# Ionisation energy and minimum direct gap of films with (100) faces that contain oxygen

Below are 10 films with (100) faces that contain oxygen. For each one the table gives the ionisation energy and minimum direct gap, as calculated with PBE in GPAW 26.7.0. Before these calculations, the crystal structures were relaxed with r2SCAN.

| crystal | crystal structure | film | ionisation energy (eV) | minimum direct gap (eV) |
|---|---|---|---|---|
| SnO2(100) | Pbcn | 9.5 Å | 7.7 | 1.25 |
| Cd2Sn3O8(100) | C2/m | 10.6 Å | 6.3 | 1.63 |
| ScTaO4(100) | I-4m2 | 5.9 Å | 6.3 | 2.30 |
| HfSnO4(100) | C2/m | 5.3 Å | 5.8 | 1.82 |
| RbO(100) | Immm | 12.5 Å | 1.9 | 0.91 |
| HfO2(100) | P4_2/nmc | 3.6 Å | 6.1 | 4.00 |
| MgSb2O6(100) | P4_2/mnm | 4.7 Å | 8.0 | 1.93 |
| ZrHfO4(100) | Cmmm | 13.7 Å | 7.4 | 3.71 |
| SiGeO4(100) | P2_1 | 13.0 Å | 6.5 | 1.38 |
| SrBiIO2(100) | Cmcm | 11.7 Å | 5.8 | 1.47 |

No clear pattern connects ionisation energy with minimum direct gap across the table. Of all entries, MgSb2O6(100) has the highest ionisation energy at 8.0 eV, and RbO(100) has the lowest ionisation energy at 1.9 eV.